## Calculated formation energy and mean nearest-neighbour distance for crystals of space group P4_2/mnm

The table below lists formation energy and mean nearest-neighbour distance for 14 crystals of space group P4_2/mnm. All values are calculated, using PET-OMat-S in UPET.

```
crystal,formation energy (eV/atom),mean nearest-neighbour distance (Å)
GaN,-0.470,1.94
HfNi4P2,-0.783,2.31
ZnS,-0.780,2.33
CoGe3,0.101,2.34
AlP,-0.567,2.37
HfNi4As2,-0.492,2.41
Nb2NiSe6,-0.464,2.44
Al3Ru,-0.478,2.45
Ga3Ru,-0.357,2.47
V2Al,-0.161,2.48
Ga3Ir,-0.357,2.48
CoSn3,0.115,2.65
In3Ru,-0.148,2.69
Tl3Ru,0.231,2.75
```

If you sort by mean nearest-neighbour distance, the formation energy mostly rises along with it. A larger mean nearest-neighbour distance tends to mean a higher formation energy. CoGe3 and Al3Ru are a counterexample. With 2.45 Å against 2.34 Å, Al3Ru has the larger mean nearest-neighbour distance. But its formation energy is lower: -0.478 eV/atom, against 0.101 eV/atom for CoGe3. AlP does not follow the tendency either, compared with GaN. Its mean nearest-neighbour distance is larger, at 2.37 Å against 1.94 Å. Its formation energy is lower, though, at -0.567 eV/atom against -0.470 eV/atom. CoGe3 and AlP have nearly the same mean nearest-neighbour distance, 2.34 Å and 2.37 Å. Their formation energies differ clearly: 0.101 eV/atom against -0.567 eV/atom.